# Data for point defects in crystals that contain silicon: distance to the site's neighbours and change in volume per atom

The table below lists the distance to the site's neighbours and change in volume per atom of 13 point defects in crystals that contain silicon, as calculated with LDA in CP2K.

<table>
<tr><th>crystal</th><th>crystal structure</th><th>defect</th><th>mean distance to neighbours (Å)</th><th>change in volume (%)</th></tr>
<tr><td>Si3Ge2C</td><td>P3m1</td><td>16.7% Ga, +2.25% biaxial strain in the (0001) plane</td><td>2.274</td><td>1.5</td></tr>
<tr><td>SiGe2Pb</td><td>R3m</td><td>Sn-doped, cell of 28 atoms</td><td>2.558</td><td>−0.5</td></tr>
<tr><td>SiGe5</td><td>P3m1</td><td>2.5% Ga</td><td>2.388</td><td>0.0</td></tr>
<tr><td>Si</td><td>I4_1/amd</td><td>6.25% In</td><td>2.734</td><td>5.2</td></tr>
<tr><td>NaAlSi</td><td>P4/nmm</td><td>25% Mg</td><td>3.221</td><td>−3.3</td></tr>
<tr><td>Si3Ge4C</td><td>P3m1</td><td>Sn-doped, cell of 32 atoms</td><td>2.449</td><td>1.9</td></tr>
<tr><td>NiSi</td><td>Pnma</td><td>25% Ga, −0.5% biaxial strain in the (001) plane</td><td>2.444</td><td>2.1</td></tr>
<tr><td>Si3Ge2Sn</td><td>P3m1</td><td>Bi-doped, +1% biaxial strain in the (0001) plane, cell of 24 atoms</td><td>2.663</td><td>0.7</td></tr>
<tr><td>Si5Ge7</td><td>P3m1</td><td>5% P</td><td>2.395</td><td>−0.1</td></tr>
<tr><td>SiGe</td><td>wurtzite</td><td>25% Ga</td><td>2.433</td><td>1.7</td></tr>
<tr><td>CaIn2Si2</td><td>P4mm</td><td>25% Mg</td><td>2.985</td><td>−1.5</td></tr>
<tr><td>Si3Ge5Sn2</td><td>R3m</td><td>Bi-doped, cell of 30 atoms</td><td>2.726</td><td>3.3</td></tr>
<tr><td>Si2GeSn</td><td>Pmm2</td><td>25% B, +1.5% biaxial strain in the (001) plane</td><td>2.133</td><td>−5.9</td></tr>
</table>

Within this table, the distance to the site's neighbours gives no clear indication of the change in volume per atom. The distance to the site's neighbours ranges from 2.133 Å for Si2GeSn with 25% B to 3.221 Å for NaAlSi with 25% Mg.